Films with (111) faces: electron affinity, band gap and ionisation energy

Listed below are 7 films with (111) faces, each with its electron affinity, band gap and ionisation energy, all calculated with HSE03 as implemented in VASP. The structures used here are those obtained from a previous relaxation with PBE.

| crystal | crystal structure | film | electron affinity (eV) | band gap (eV) | ionisation energy (eV) |
|---|---|---|---|---|---|
| Ge(111) | diamond | 16.6 Å, H-capped | 3.95 | 0.68 | 4.63 |
| Cu2O(111) | Pn-3m | 7.5 Å | 4.05 | 1.62 | 5.66 |
| Li4Cu2Te3(111) | – | 11 Å, Cu at the surface | 3.66 | 1.84 | 5.50 |
| Na2Li4Te3(111) | – | 11 Å, Na at the surface | 1.16 | 2.00 | 3.16 |
| Li4In2Te3(111) | – | 11 Å, In at the surface | 2.65 | 2.04 | 4.70 |
| Li2Te(111) | – | 11 Å, Li at the surface | 1.61 | 3.40 | 5.01 |
| Li2S(111) | antifluorite | 6.6 Å | 1.15 | 4.16 | 5.31 |

- A larger band gap is, for the most part, accompanied by a smaller electron affinity.
- Cu2O(111) departs from this trend. Its band gap is larger than that of Ge(111) (1.62 eV against 0.68 eV), yet its electron affinity is larger (4.05 eV against 3.95 eV).
- Within this set, the largest band gap belongs to Li2S(111) (4.16 eV), while the smallest band gap is found for Ge(111) (0.68 eV).